**Crystals of space group P-4m2 that contain phosphorus and their volume per atom and density**

Calculations with PBE in the unnamed plane-wave code gave the volume per atom and density of 19 crystals of space group P-4m2 that contain phosphorus. The table shows the results. The mean atomic mass comes from the chemical formula, not from the calculations.

```
crystal  volume per atom (Å³)  density (g/cm³)  mean atomic mass (u)
B2BiP                   15.75            6.893                  65.4
In2BiP                  32.74            5.954                 117.4
Ga4As3P                 22.96            4.834                  66.8
Ga2AsP                  22.23            4.582                  61.3
Ga4SbP3                 22.92            4.470                  61.7
GaIn3P4                 24.99            4.469                  67.3
Ga3AsP2                 21.77            4.399                  57.7
GaInP2                  23.56            4.344                  61.6
Ga4AsP3                 21.54            4.305                  55.8
Ga5InP6                 21.74            4.133                  54.1
LiGe2P3                 16.48            4.116                  40.9
Sb2P3H                  24.84            3.760                  56.2
AsP2                    25.43            2.980                  45.6
AlB3P4                  13.76            2.765                  22.9
Sc2AlP3                 21.75            2.670                  35.0
Al5GaP6                 20.88            2.588                  32.5
SiP5                    20.37            2.486                  30.5
Al3BP4                  18.44            2.427                  27.0
Al5P2                   20.67            2.259                  28.1
```

- In2BiP has the largest volume per atom in the table, 32.74 Å³. AlB3P4 has the smallest, 13.76 Å³.
- The volume per atom and the mean atomic mass tend to rise together. A larger volume per atom usually goes with a higher mean atomic mass.
- AsP2 and B2BiP go against this trend. AsP2 has the larger volume per atom of the two, 25.43 Å³ against 15.75 Å³. Yet its mean atomic mass is lower: 45.6 u against 65.4 u.
- Among these crystals, 3 contain boron. Their mean volume per atom is 15.98 Å³. For the rest it is 22.80 Å³.